# Crystals of three elements compared by degree of spin polarisation near the Fermi level, density and maximum atomic spin moment

Listed below are 11 crystals of three elements together with their degree of spin polarisation near the Fermi level, density and maximum atomic spin moment, as calculated in VASP at the PBE level.

```
crystal            degree of spin polarisation (%)  density (g/cm³)  max. spin moment of an atom (μB)
GdMnPb (P6_3/mmc)                            52.87              9.7                             6.688
Cr3In2Fe3 (P-6m2)                            29.10              8.1                             2.056
MgFe2B2 (I4/mmm)                             40.98              5.2                             1.314
Zr2V3N5 (R-3m)                                5.23              6.7                             0.531
Cr2AsP (Pmn2_1)                              29.50              6.6                             0.793
La3MnBr3 (Pm-3m)                              1.18              5.2                             2.687
AlCo2Ni (I4/mmm)                             69.69              7.4                             1.282
ZrCoF6 (Fm-3m)                              100.00              3.3                             2.716
Co2NiRh (R-3m)                               60.59              9.7                             1.826
MnFe2Co (C2/m)                               35.34              8.2                             2.446
AlCoNi (I4mm)                                62.84              6.9                             0.978
```

In this table there is no clear relation between the density and the maximum atomic spin moment.